The table lists Fermi velocity and lattice parameter a for 8 crystals of the Cu3Au type, calculated with r2SCAN+SOC in the unnamed plane-wave code. The mean atomic mass is not a calculated result. It follows from the formula.

\begin{tabular}{lrrr}
\hline
crystal & mean Fermi velocity (×10⁵ m/s) & mean atomic mass (u) & a (Å) \\
\hline
Ti3Sn & 2.12 & 66 & 4.1538 \\
Cu3Pd & 6.72 & 74 & 3.6719 \\
TiPd3 & 2.63 & 92 & 3.8931 \\
LaPd3 & 7.91 & 115 & 4.2011 \\
HfRh3 & 4.53 & 122 & 3.9149 \\
La3In & 2.91 & 133 & 5.0754 \\
Pt3Sn & 2.68 & 176 & 4.0236 \\
TaPt3 & 2.51 & 192 & 3.9689 \\
\hline
\end{tabular}

No clear trend links mean atomic mass to lattice parameter a in this table. Of all entries, La3In has the largest lattice parameter a, 5.0754 Å, and Cu3Pd the smallest, 3.6719 Å.